# Table of elastic constant C12, mean nearest-neighbour distance and transverse speed of sound for crystals that contain potassium

Calculations with SevenNet-0 in SevenNet 0.13.0 were carried out for 10 crystals that contain potassium, and the resulting elastic constant C12, mean nearest-neighbour distance and transverse speed of sound are collected below.

```
crystal               C12 (GPa)  mean nearest-neighbour distance (Å)  transverse speed of sound (km/s)
K2NbVO6 (P4/mmm)          80.87                                 2.11                               4.9
K2TiWO6 (P4/mmm)          81.38                                 2.11                               4.4
KLaZr2O6 (P4/mmm)         79.21                                 2.25                               3.9
K2NbBiO6 (P4/mmm)         36.41                                 2.21                               3.8
KYF4 (R-3m)               45.09                                 2.32                               2.8
KAuSeO6 (P312)            89.92                                 1.97                               2.0
KCl (rock salt)            3.68                                 3.19                               1.9
KInRh (half-Heusler)      21.84                                 2.96                               1.8
KInPd (half-Heusler)      17.03                                 3.01                               1.4
KTlSnF6 (P3m1)            20.81                                 2.20                               1.3
```

- The elastic constant C12 and the mean nearest-neighbour distance tend to move in opposite directions, a higher elastic constant C12 usually being accompanied by a smaller mean nearest-neighbour distance.
- The tendency does not hold for KYF4 compared with KTlSnF6. With elastic constant C12 values of 45.09 GPa and 20.81 GPa, their mean nearest-neighbour distances are 2.32 Å and 2.20 Å, so the mean nearest-neighbour distance of KYF4 is larger.
- If the table is divided, the 5 crystals that contain oxygen give a mean elastic constant C12 of 73.56 GPa, and the others give 21.69 GPa.
- Values of the elastic constant C12 range from 3.68 GPa for KCl to 89.92 GPa for KAuSeO6.

Some of the crystals considered exist only on paper. Calculations of this kind do not settle whether all of them can be made.